The table below lists the electron affinity, surface energy and band gap of 10 films that contain gallium, all calculated with PBE in SIESTA.

```
crystal,crystal structure,film,electron affinity (eV),surface energy (J/m²),band gap (eV)
Al2GaIn2Sb5(11-20),R3m,6.8 Å,4.38,0.5,0.23
Ga3Sb2P(010),Imm2,12.7 Å,4.10,0.5,0.30
GaIn3As4(11-20),R3m,6.5 Å,4.34,0.5,0.56
GaIn5As6(010),Cm,6.5 Å,4.20,0.5,0.64
GaCuSe2(110),I-42d,6.0 Å,4.45,0.3,0.86
AlGa2SbAs2(100),Imm2,4.2 Å,3.73,0.5,1.16
Ga2SbAs(11-20),P3m1,4.2 Å,3.56,0.4,1.59
AlGa2In2As5(11-20),R3m,4.2 Å,3.47,0.4,1.76
AlGaInP3(11-20),P3m1,4.0 Å,3.56,0.6,2.08
Al4GaP5(100),I-4m2,3.9 Å,3.55,0.7,2.23
```

No crystal in the table has an electron affinity above that of GaCuSe2(110) (4.45 eV) or below that of AlGa2In2As5(11-20) (3.47 eV). If you sort by electron affinity, you will see the band gap fall as the electron affinity rises for most of the crystals, though not for every one. Take GaCuSe2(110) (electron affinity 4.45 eV, band gap 0.86 eV) and Ga3Sb2P(010) (electron affinity 4.10 eV, band gap 0.30 eV). The first has the larger electron affinity, but its band gap is larger, which goes against the trend. For the 5 entries that contain aluminium, the mean electron affinity comes to 3.74 eV. For all other entries it is 4.13 eV.